Crystals that contain barium: density, formation energy and mean nearest-neighbour distance

For 12 crystals that contain barium, the density, formation energy and mean nearest-neighbour distance were calculated with r2SCAN. The calculations were done in the unnamed plane-wave code. The table shows the results. The mean atomic mass follows from the formula alone. No calculation was needed for it.

```
crystal       structure  density (g/cm³)  mean atomic mass (u)  formation energy (eV/atom)  mean nearest-neighbour distance (Å)
BaAgBi         P6_3/mmc            7.503                 151.4                       -0.79                                3.154
BaCaCd4Sb4         P2/m            5.984                 111.4                       -0.63                                2.977
BaWSe4           I4_1/a            5.386                 106.2                       -0.99                                2.493
Ba10Al10InPb       Pmm2            4.498                  89.3                       -0.40                                3.186
BaSr5GaBiO2      P4/mmm            5.281                  88.6                       -1.57                                2.782
Ba2LaTaO6        P4/mmm            6.859                  69.1                       -3.09                                2.272
BaSi2            P4_332            4.198                  64.5                       -0.44                                2.766
BaSrSi4          C222_1            3.824                  56.2                       -0.43                                2.709
BaSrCuO3           Pmmn            5.928                  56.1                       -2.24                                2.158
BaSrCuO3           Pmmm            5.880                  56.1                       -2.21                                2.171
Ba3ZrNb2O9        P-3m1            6.527                  55.5                       -3.27                                2.223
Ba2YNbO6         P4/mmm            6.002                  55.2                       -3.27                                2.218
```

Crystals with a larger mean nearest-neighbour distance tend to have a higher formation energy as well. This is a general trend and not a strict rule. One exception can be seen when BaAgBi is compared with BaSrSi4. BaAgBi has the larger mean nearest-neighbour distance, 3.154 Å against 2.709 Å. But its formation energy is lower, -0.79 eV/atom against -0.43 eV/atom.